Computed Drude plasma energy and volume per atom for a set of crystals of three elements

Below are 13 crystals of three elements with their Drude plasma energy and volume per atom. Every value comes from an r2SCAN calculation in the unnamed plane-wave code.

| crystal | Drude plasma energy (eV) | volume per atom (Å³) |
|---|---|---|
| Zr2TiZn (P4/mmm) | 4.15 | 19.5 |
| TiMoC (I-4m2) | 3.07 | 12.9 |
| Ta2AlRu (I4/mmm) | 5.71 | 16.0 |
| TiRuGe (P4/nmm) | 3.26 | 16.1 |
| TiAlIr (I4mm) | 3.36 | 14.9 |
| CuRuMo2 (P4mm) | 4.14 | 14.2 |
| AlRu3Mo2 (P4/mmm) | 6.57 | 14.2 |
| Ru4SiGe (P4/mmm) | 6.92 | 15.1 |
| TaSiC2 (P-6m2) | 6.27 | 11.8 |
| TiTaN2 (P-3m1) | 4.87 | 10.3 |
| InCd2N (R-3m) | 4.88 | 18.8 |
| V3CN2 (Amm2) | 3.28 | 9.4 |
| MgSc3O (Pm-3m) | 2.84 | 18.0 |

Sorting by Drude plasma energy leaves the volume per atom without a recognisable pattern.